### Calculated minimum direct gap, electron affinity and ionisation energy for films with (11-20) faces

Calculated with HSE06@PBE in GPAW 26.7.0, the minimum direct gap, electron affinity and ionisation energy of 10 films with (11-20) faces are collected in the table below. r2SCAN was used beforehand to relax the crystal structures.

\begin{tabular}{lrrrrr}
\hline
crystal & crystal structure & film & minimum direct gap (eV) & electron affinity (eV) & ionisation energy (eV) \\
\hline
AlGa2As3(11-20) & P3m1 & 6.0 Å & 1.265 & 4.61 & 5.551 \\
Al2InSb3(11-20) & P3m1 & 8.9 Å & 1.757 & 3.73 & 5.089 \\
GaInP2(11-20) & P3m1 & 10.0 Å & 2.186 & 3.62 & 5.685 \\
AlP(11-20) & wurtzite & 11.6 Å & 2.642 & 3.57 & 6.209 \\
ZnBeCdSe3(11-20) & P3m1 & 7.9 Å & 2.850 & 3.54 & 6.393 \\
Zn2HgTe3(11-20) & P3m1 & 6.6 Å & 2.070 & 3.54 & 5.609 \\
GaAlN2(11-20) & P3m1 & 4.7 Å & 2.792 & 3.47 & 6.266 \\
MgHgTe2(11-20) & R3m & 4.6 Å & 2.641 & 3.26 & 5.903 \\
ZnS(11-20) & wurtzite & 7.7 Å & 3.869 & 3.15 & 7.022 \\
LiNbO3(11-20) & R3c & 5.1 Å & 5.524 & 1.96 & 7.470 \\
\hline
\end{tabular}

Where the ionisation energy is higher, the minimum direct gap tends to be larger too. Compared with Al2InSb3(11-20), AlGa2As3(11-20) has the higher ionisation energy (5.551 eV against 5.089 eV), yet its minimum direct gap, at 1.265 eV against 1.757 eV, is smaller. Minimum direct gap ranges from 1.265 eV for AlGa2As3(11-20) to 5.524 eV for LiNbO3(11-20). A mean minimum direct gap of 2.114 eV is found for the 4 crystals that contain aluminium, against 3.190 eV for the others.